Crystals that contain nickel: mean nearest-neighbour distance, formation energy and density

For 15 crystals that contain nickel, the mean nearest-neighbour distance, formation energy and density were calculated with LDA in SIESTA. The values are given below.

```
crystal             mean nearest-neighbour distance (Å)  formation energy (eV/atom)  density (g/cm³)
V2MnNiO7 (C2)                                     1.760                       -2.28              4.4
Al4NiRhRu2 (R-3m)                                 2.501                       -0.83              7.8
Co4NiCuS8 (F-43m)                                 2.176                       -0.71              5.2
NiRuSi2 (Pmn2_1)                                  2.315                       -0.65              7.2
NiIr2Si6 (Immm)                                   2.361                       -0.54              7.9
NiIrSi4 (C2/m)                                    2.342                       -0.53              7.2
CoNi3RuSi10 (Imm2)                                2.310                       -0.50              5.2
Ni3PdSi2Ge2 (Pm)                                  2.310                       -0.44              7.8
TiNiGe2 (Pmn2_1)                                  2.428                       -0.37              7.4
NiAs (NiAs type)                                  2.404                       -0.25              8.1
ZrInCdNi2 (Cmmm)                                  2.548                       -0.22              9.0
In2Ni (I4/mcm)                                    2.672                       -0.12              9.1
NiAs2 (fluorite)                                  2.499                       -0.10              7.2
NiAuSn6Bi2 (P2)                                   2.731                       -0.06              9.5
NiCu5Sn2 (Amm2)                                   2.530                       -0.02              9.7
```

The density ranges from 4.4 g/cm³ for V2MnNiO7 to 9.7 g/cm³ for NiCu5Sn2. As a rule, the density rises with the mean nearest-neighbour distance in this table.

NiAs2 and Ni3PdSi2Ge2 run against this. NiAs2 has the larger mean nearest-neighbour distance (2.499 Å against 2.310 Å), but its density, 7.2 g/cm³, is lower than the 7.8 g/cm³ of Ni3PdSi2Ge2. The tendency is also not followed by Al4NiRhRu2 when compared with NiAs. Although a larger mean nearest-neighbour distance is recorded for Al4NiRhRu2 (2.501 Å, against 2.404 Å for NiAs), its density of 7.8 g/cm³ is lower than that of NiAs, which is 8.1 g/cm³. Calculations like these leave open whether all of the crystals can be made, and some of them exist only on paper.